# Computed work function and surface energy of films that contain selenium

Calculations with PBEsol in Quantum ESPRESSO 7.5 give the work function and surface energy of 10 films that contain selenium. The table collects the results.

| crystal | crystal structure | film | work function (eV) | surface energy (J/m²) |
|---|---|---|---|---|
| Cr3Te2Se(11-20) | P-6m2 | 5.7 Å | 4.3 | 0.58 |
| PdSeS(001) | P2_1/c | 11.4 Å | 5.1 | 0.71 |
| MnSe(10-10) | NiAs type | 9.8 Å | 4.8 | 0.61 |
| NbPSe(100) | Immm | 3.4 Å | 4.4 | 1.04 |
| PdTeSe(11-20) | P3m1 | 9.7 Å | 4.6 | 0.78 |
| YSe(001) | rock salt | 8.5 Å | 2.6 | 0.54 |
| Ni6SiSe2(100) | I4mm | 5.3 Å | 4.8 | 1.56 |
| Pb6SeS5(100) | C2/m | 6.3 Å | 4.2 | 0.67 |
| CuSe(110) | zinc blende | 9.6 Å | 5.7 | 0.46 |
| Rb2CaHfSe4(010) | C2/m | 6.1 Å | 3.8 | 0.55 |

At the top of the range lies CuSe(110), with a work function of 5.7 eV. At the bottom lies YSe(001), with 2.6 eV. Knowing the surface energy of a crystal in this table does not tell us much about its work function.